# Calculated values of net spin moment per atom and density of states near the Fermi level for crystals of three elements

We calculated the net spin moment per atom and density of states near the Fermi level of 9 crystals of three elements with PBEsol as implemented in VASP, and the values are collected in the table.

| crystal | structure | net moment per atom (μB) | DOS within 0.2 eV of the Fermi level (states/eV per atom) |
|---|---|---|---|
| TiAl2Ni | I4/mmm | 0.0 | 1.06 |
| NiCu3Pt | R3m | 0.1 | 0.76 |
| CoIrMo | Imma | 0.4 | 1.33 |
| CoMoGe | P-62m | 0.4 | 1.07 |
| MnAl2Ir | P4/mmm | 0.4 | 0.52 |
| Ni6PtRu | Pmm2 | 0.6 | 1.65 |
| VFeAs2 | Pmn2_1 | 0.6 | 0.80 |
| FeCuSe2 | R-3m | 0.7 | 0.71 |
| Fe2CoPt5 | I4/mmm | 1.2 | 0.84 |

The density of states near the Fermi level ranged from 0.52 states/eV per atom for MnAl2Ir to 1.65 states/eV per atom for Ni6PtRu. The net spin moment per atom and the density of states near the Fermi level did not show any consistent trend with respect to each other in this set.